### Calculated volume per atom, density and band gap of crystals that contain phosphorus

The table below lists the volume per atom, density and band gap of 8 crystals that contain phosphorus, calculated with r2SCAN+rVV10 in the unnamed code. Mean atomic masses are included for reference. They follow from the formula and are not outputs of the calculations.

| crystal | structure | volume per atom (Å³) | mean atomic mass (u) | density (g/cm³) | band gap (eV) |
|---|---|---|---|---|---|
| BaPbPCl | Pmm2 | 31.358 | 102.74 | 5.440 | 0.00 |
| GaIn6P7 | R3 | 24.631 | 69.68 | 4.697 | 1.20 |
| GaP | rock salt | 16.619 | 50.35 | 5.031 | 0.00 |
| LuPO4 | I4_1/amd | 11.352 | 44.99 | 6.581 | 6.87 |
| InPO4 | I4_1/amd | 10.901 | 34.96 | 5.326 | 4.04 |
| YPO4 | I4_1/amd | 11.860 | 30.65 | 4.291 | 6.60 |
| ScPO4 | I4_1/amd | 10.398 | 23.32 | 3.724 | 5.24 |
| PH5C4SO4 | P-1 | 11.745 | 12.01 | 1.698 | 3.02 |

Of the crystals in the table, BaPbPCl has the largest volume per atom at 31.358 Å³, and ScPO4 the smallest at 10.398 Å³. As a rule, the crystals whose mean atomic mass is higher are also those whose volume per atom is larger. The tendency is not without exceptions. The tendency does not hold for LuPO4 and YPO4: with 44.99 u the mean atomic mass of LuPO4 is higher than the 30.65 u of YPO4, while the volume per atom of LuPO4, 11.352 Å³, is smaller than that of YPO4, 11.860 Å³. Another exception is found for InPO4 and PH5C4SO4. Although InPO4 has the higher mean atomic mass, at 34.96 u against 12.01 u, its volume per atom of 10.901 Å³ is smaller than the 11.745 Å³ obtained for PH5C4SO4. The 5 crystals that contain oxygen have a mean volume per atom of 11.251 Å³, compared with 24.203 Å³ for the remaining ones.